The table below lists 11 crystals of space group I-42d that contain antimony with their lattice parameter c and mean nearest-neighbour distance. All values were calculated with r2SCAN in the unnamed plane-wave code.

| crystal | c (Å) | mean nearest-neighbour distance (Å) |
|---|---|---|
| MgSiSb2 | 11.8437 | 2.65 |
| Ti2GaPt2Sb | 12.1480 | 2.59 |
| ZnGeSb2 | 12.1641 | 2.64 |
| MgGeSb2 | 12.1676 | 2.70 |
| BeSnSb2 | 12.1998 | 2.56 |
| GaAlSb2 | 12.3128 | 2.66 |
| Hf2AlPt2Sb | 12.5286 | 2.67 |
| In2SbAs | 12.6256 | 2.70 |
| ZnSnSb2 | 12.6725 | 2.69 |
| InAlSb2 | 12.6923 | 2.72 |
| Hf2InPt2Sb | 12.7271 | 2.74 |

The largest lattice parameter c in the table belongs to Hf2InPt2Sb, with 12.7271 Å, and the smallest to MgSiSb2, with 11.8437 Å. Crystals with a larger lattice parameter c mostly have a larger mean nearest-neighbour distance as well. This does not hold for BeSnSb2 and MgSiSb2. The lattice parameter c of BeSnSb2 is larger (12.1998 Å against 11.8437 Å), but its mean nearest-neighbour distance of 2.56 Å is smaller than the 2.65 Å of MgSiSb2. Among the entries, 3 crystals contain indium. Their lattice parameter c averages 12.6817 Å, and that of the other crystals 12.2546 Å.